Computed elastic constant C13, volume per atom, Young's modulus and elastic constant C11 of crystals of space group R3m that contain sulfur

Below are calculated elastic constant C13, volume per atom, Young's modulus and elastic constant C11 for 10 crystals of space group R3m that contain sulfur. The calculations used MACE-MPA-0 and ran in MACE.

```
crystal,C13 (GPa),volume per atom (Å³),Young's modulus (GPa),C11 (GPa)
MgBe3Te2S2,32,21.114,71,91
Zn4CdSeS4,36,22.061,68,97
BeHgS2,45,20.195,64,85
Hf4TeS7,22,24.374,58,67
Zn2TeS,27,24.699,55,82
Zn4Te2SeS,26,25.934,54,79
ZnHg4S5,35,25.699,44,75
Hg4Te2SeS,23,33.074,38,62
Cd7Se2S5,32,27.377,38,71
Cd4Te2SeS,25,32.471,35,60
```

In most cases, the crystal with the higher Young's modulus also has the higher elastic constant C11. Not every crystal fits. Hf4TeS7 has a higher Young's modulus than Zn4Te2SeS, 58 GPa against 54 GPa. Yet its elastic constant C11 is lower, 67 GPa against 79 GPa. Look at Zn4Te2SeS 79 GPa, Cd4Te2SeS 60 GPa, Hg4Te2SeS 62 GPa. Only one element changes, down a single group, yet the elastic constant C11 changes direction along the way. On average, the elastic constant C11 is 83 GPa for the 4 crystals that contain zinc, and 73 GPa for the others. Zn4CdSeS4 has the highest elastic constant C11 in the table, at 97 GPa. Cd4Te2SeS has the lowest, at 60 GPa.